**Crystals that contain boron: volumes per atom**

For this exercise I calculated the volumes per atom of 9 crystals that contain boron with PBE, running VASP 6.6.1, and collected the results in the table below. I did not calculate the mean atomic mass. It comes directly from the chemical formula.

```
crystal  structure  mean atomic mass (u)  volume per atom (Å³)
Pd4B         P-6m2                    87                  14.3
BAs          I-4m2                    43                  13.9
Ru3B2        Pm-3m                    65                  12.5
W2B2O        P-3m1                    81                  10.2
BN          P4_132                    12                   9.1
ReB6          R-3m                    36                   8.9
CrB2        P6/mmm                    25                   7.5
LiB2          Imma                    10                   7.4
BC       CsCl type                    11                   6.4
```

No crystal in the table has a volume per atom above that of Pd4B (14.3 Å³) or below that of BC (6.4 Å³). As a rule, where the mean atomic mass is higher, the volume per atom is larger too. Compare W2B2O with BAs: with mean atomic mass values of 81 u and 43 u, the mean atomic mass of W2B2O is higher. Its volume per atom, however, is smaller, at 10.2 Å³ against 13.9 Å³.

With PBE, volumes usually come out slightly larger than measured, which makes the densities slightly too low.